For 6 crystals of space group P4_2/nmc, the lattice parameter c and density were calculated in Quantum ESPRESSO 7.5 with PBE, and the table collects the results.

| crystal | c (Å) | density (g/cm³) |
|---|---|---|
| Li6ZnO4 | 4.68 | 2.8 |
| Li6CdO4 | 4.77 | 3.3 |
| Li6HgO4 | 4.81 | 4.5 |
| ZrO2 | 5.28 | 5.9 |
| SnO2 | 5.53 | 7.0 |
| ZrSe2 | 6.72 | 5.7 |

SnO2 had the highest density, 7.0 g/cm³, and Li6ZnO4 the lowest, 2.8 g/cm³. As a tendency, crystals with a larger lattice parameter c also showed a higher density. A counterexample was ZrSe2 compared with ZrO2. Its lattice parameter c of 6.72 Å exceeded the 5.28 Å of ZrO2, but its density of 5.7 g/cm³ was lower than the 5.9 g/cm³ of ZrO2. The mean density was 3.5 g/cm³ for the 3 crystals that contain lithium, against 6.2 g/cm³ for the rest. In the series Li6ZnO4 2.8 g/cm³, Li6CdO4 3.3 g/cm³, Li6HgO4 4.5 g/cm³, where one element moved down its group, the density rose at each step.